Below are 17 point defects in crystals that contain niobium. For each, the maximum shift of a host atom and outward shift of the neighbours are given. The values come from PBEsol calculations in GPAW.

| crystal | crystal structure | defect | max. shift of a host atom (Å) | mean outward shift of neighbours (Å) |
|---|---|---|---|---|
| ScNb2InO8 | P2 | O vacancy (next to 1 In, 1 Nb and 1 Sc), cell of 23 atoms | 0.956 | -0.2 |
| TaNbCu6Te8 | P-42m | Ta-on-Cu antisite (site 2 of 3), cell of 32 atoms | 0.104 | 0.1 |
| HfNbS4 | – | Hf vacancy, sheet, cell of 35 atoms | 0.150 | 0.0 |
| NbMoGe4 | Pmc2_1 | Mo vacancy, cell of 23 atoms | 0.234 | 0.0 |
| TaNbAl6 | C2/m | Nb-on-Al antisite (next to 8 Al, 3 Nb and 1 Ta), cell of 24 atoms | 0.052 | 0.0 |
| RbNbSe3 | Amm2 | Rb vacancy, cell of 29 atoms | 0.081 | 0.0 |
| Nb2AsC | P6_3/mmc | C vacancy, cell of 31 atoms | 0.037 | 0.0 |
| NbMoAs2 | P-3m1 | As-on-Nb antisite (site 1 of 2), cell of 32 atoms | 0.307 | 0.0 |
| TaNbAsP | Cm | As-on-P antisite (site 1 of 2), cell of 24 atoms | 0.048 | 0.0 |
| Ta2Nb4AsP5 | Cm | Nb vacancy (site 4 of 4), cell of 35 atoms | 0.101 | -0.1 |
| TaNbMo2C2 | P3m1 | Mo vacancy (site 2 of 2), cell of 23 atoms | 0.082 | 0.0 |
| NbCr2 | cubic Laves | Nb vacancy, cell of 23 atoms | 0.082 | 0.0 |
| NbWC2 | P-6m2 | W-on-Nb antisite, cell of 32 atoms | 0.036 | 0.0 |
| Nb2SnC | P6_3/mmc | Nb vacancy, cell of 31 atoms | 0.102 | 0.0 |
| NbSe2 | – | Nb-on-Se antisite, sheet, cell of 36 atoms | 0.262 | 0.0 |
| NbWS4 | – | S vacancy (next to 1 Nb and 2 W), sheet, cell of 35 atoms | 0.457 | 0.2 |
| ScNbC2 | R-3m | Sc vacancy, +1% biaxial strain in the (0001) plane, cell of 27 atoms | 0.065 | 0.1 |

The largest maximum shift of a host atom belongs to the O vacancy in ScNb2InO8, at 0.956 Å. The smallest maximum shift of a host atom belongs to the W-on-Nb antisite in NbWC2, at 0.036 Å. There is no clear link between the outward shift of the neighbours and the maximum shift of a host atom in these data.